For 9 crystals of three elements, the elastic constant C33, elastic constant C13, shear modulus and elastic constant C44 were calculated with revPBE+D3(BJ). The calculations were done in SIESTA. The table shows the results.

```
crystal  structure  C33 (GPa)  C13 (GPa)  shear modulus (GPa)  C44 (GPa)
H4NF        P6_3mc      38.99         28                 4.90       4.08
Rb2ICl      P4/mmm      35.24          6                 8.85       5.68
Ga2SeS       P-3m1      59.04         13                22.51      12.64
Cd3Se2S      I-4m2      60.67         49                11.92      17.08
ZnSnN2        P3m1     217.18         75                49.47      39.29
Al3AsP2       P3m1     166.00         45                45.41      39.99
MgSnN2         R3m     222.87         57                50.84      42.12
MgGeN2         R3m     297.36         54                63.33      43.51
ZnSiN2        P3m1     410.00         86                86.74      59.97
```

Most crystals with a higher shear modulus also show a higher elastic constant C44. This does not have to hold for every pair. One exception can be seen when Ga2SeS is compared with Cd3Se2S. Ga2SeS has the higher shear modulus, 22.51 GPa against 11.92 GPa. But its elastic constant C44 is lower, 12.64 GPa against 17.08 GPa. A mean shear modulus of 51.06 GPa is found for the 5 crystals that contain nitrogen. The remaining crystals give a mean of 22.17 GPa.